We look at the lattice parameter a and density of 9 crystals with the hcp structure. The numbers are calculated, not measured. The method is MACE-MPA-0, and the program is MACE.

| crystal | a (Å) | density (g/cm³) |
|---|---|---|
| Ca | 3.914 | 1.565 |
| La | 3.765 | 6.171 |
| Pd | 2.798 | 11.318 |
| Sm | 3.659 | 7.352 |
| Tb | 3.592 | 8.222 |
| Sb | 3.366 | 7.434 |
| Gd | 3.631 | 7.909 |
| Mn | 2.497 | 8.296 |
| Er | 3.550 | 9.092 |

Of all crystals in the table, Ca has the largest lattice parameter a, at 3.914 Å. The smallest lattice parameter a belongs to Mn, at 2.497 Å. Look at the lattice parameter a and the density side by side. Where the lattice parameter a is larger, the density is mostly lower. Tb and Sb do not fit the tendency. Tb has a larger lattice parameter a (3.592 Å, against 3.366 Å for Sb). Its density is higher all the same (8.222 g/cm³, against 7.434 g/cm³).